**Crystals of space group P-4m2: density and elastic constant C11**

Below are density and elastic constant C11 of 10 crystals of space group P-4m2. All values were calculated in UPET with PET-OMAD-S.

| crystal | density (g/cm³) | C11 (GPa) |
|---|---|---|
| MgHgSe2 | 5.801 | 71 |
| Ge2SnPb | 6.498 | 72 |
| In3CuSb2Te2 | 5.859 | 76 |
| In3CuSb2Se2 | 5.797 | 84 |
| Li3MgAl4 | 1.904 | 85 |
| InAlSb2 | 5.043 | 85 |
| In3CuSb2S2 | 5.503 | 91 |
| Al2SbAs | 4.017 | 107 |
| Si5Ge6Sn | 4.313 | 130 |
| Si7Ge8Sn | 4.224 | 135 |

Si7Ge8Sn has the highest elastic constant C11 (135 GPa), MgHgSe2 the lowest elastic constant C11 (71 GPa). Where the elastic constant C11 is higher, the density is mostly lower. The trend does not hold for Si5Ge6Sn and Li3MgAl4. Si5Ge6Sn has the higher elastic constant C11, 130 GPa against 85 GPa, but its density is higher, 4.313 g/cm³ against 1.904 g/cm³. For the 3 crystals that contain germanium, the elastic constant C11 averages 112 GPa. The remaining crystals average 86 GPa.